Summary of mean nearest-neighbour distance and surface energy for films with (11-20) faces

The table below lists the mean nearest-neighbour distance and surface energy of 12 films with (11-20) faces, as calculated with SevenNet-0 in SevenNet.

```
crystal          crystal structure   film  mean nearest-neighbour distance (Å)  surface energy (J/m²)
TiWN(11-20)                   P3m1  7.5 Å                               2.0358                  2.406
TaNbN2(11-20)                P-6m2  5.9 Å                               2.1093                  2.092
FeCoNi(11-20)                 P3m1  6.1 Å                               2.3956                  1.968
NiCu(11-20)                   R-3m  6.3 Å                               2.4063                  1.730
ScAlInN3(11-20)               P3m1  7.8 Å                               2.0768                  1.574
MoN(11-20)                 WC type  8.6 Å                               2.1067                  1.203
Si2GeC(11-20)                 P3m1  5.2 Å                               2.0169                  0.882
GaP(11-20)                wurtzite  9.6 Å                               2.3550                  0.646
NaCrSe2(11-20)                R-3m  5.7 Å                               2.5960                  0.564
BaLiBi(11-20)                P-6m2  7.3 Å                               3.0206                  0.489
GaInSb2(11-20)                P3m1  8.9 Å                               2.7205                  0.288
LiScTe2(11-20)                 R3m  4.6 Å                               2.8178                  0.067
```

As a rule, though not without exceptions, the crystals with the larger mean nearest-neighbour distance are those with the lower surface energy. This does not hold for TaNbN2(11-20) and Si2GeC(11-20). The mean nearest-neighbour distance is 2.1093 Å for TaNbN2(11-20) and 2.0169 Å for Si2GeC(11-20), whereas the surface energy is 2.092 J/m² for TaNbN2(11-20) and 0.882 J/m² for Si2GeC(11-20), so that the surface energy of TaNbN2(11-20) is higher. The largest mean nearest-neighbour distance in the table belongs to BaLiBi(11-20) (3.0206 Å). The smallest belongs to Si2GeC(11-20) (2.0169 Å). The mean nearest-neighbour distance is nearly the same for TiWN(11-20) and Si2GeC(11-20) (2.0358 Å and 2.0169 Å), but their surface energies differ clearly, at 2.406 J/m² and 0.882 J/m².